This table collects calculated minimum direct gaps for 12 crystals of space group Imm2. The calculations were carried out in VASP 6.6.1 with PBE. All structures had first been relaxed with PBEsol, and these relaxed structures were then used for the calculations. The mean atomic mass was not calculated but simply worked out from each formula.

\begin{tabular}{lrr}
\hline
crystal & mean atomic mass (u) & minimum direct gap (eV) \\
\hline
AlGaInSb3 & 96 & 0.26 \\
CsLiGe2 & 71 & 0.54 \\
Cd3Te2Se & 112 & 0.61 \\
RbLiGe2 & 59 & 0.83 \\
KLiGe2 & 48 & 0.90 \\
Si5Ge & 36 & 1.03 \\
SiGe & 50 & 1.11 \\
Al4GaAs5 & 55 & 1.50 \\
ScAlInN3 & 38 & 2.09 \\
Si3Ge3N8 & 30 & 2.21 \\
ZrHfTi2O8 & 41 & 2.54 \\
LaYAl2O6 & 38 & 4.23 \\
\hline
\end{tabular}

On the whole, crystals with a larger minimum direct gap have a lower mean atomic mass, although the pattern is not perfect. ZrHfTi2O8 goes against this. Its minimum direct gap is larger than that of Si5Ge (2.54 eV against 1.03 eV), yet its mean atomic mass is higher (41 u against 36 u). Another case that does not fit is Al4GaAs5 against KLiGe2. Although Al4GaAs5 has the larger minimum direct gap, at 1.50 eV rather than 0.90 eV, its mean atomic mass of 55 u is higher than the 48 u calculated for KLiGe2. Taking the 3 crystals that contain lithium on their own gives a mean minimum direct gap of 0.76 eV, while the rest of the table averages 1.73 eV. The minimum direct gap is largest for LaYAl2O6, at 4.23 eV, and smallest for AlGaInSb3, at 0.26 eV. Going down the group in the series KLiGe2 0.90 eV, RbLiGe2 0.83 eV, CsLiGe2 0.54 eV, the minimum direct gap goes down at every step.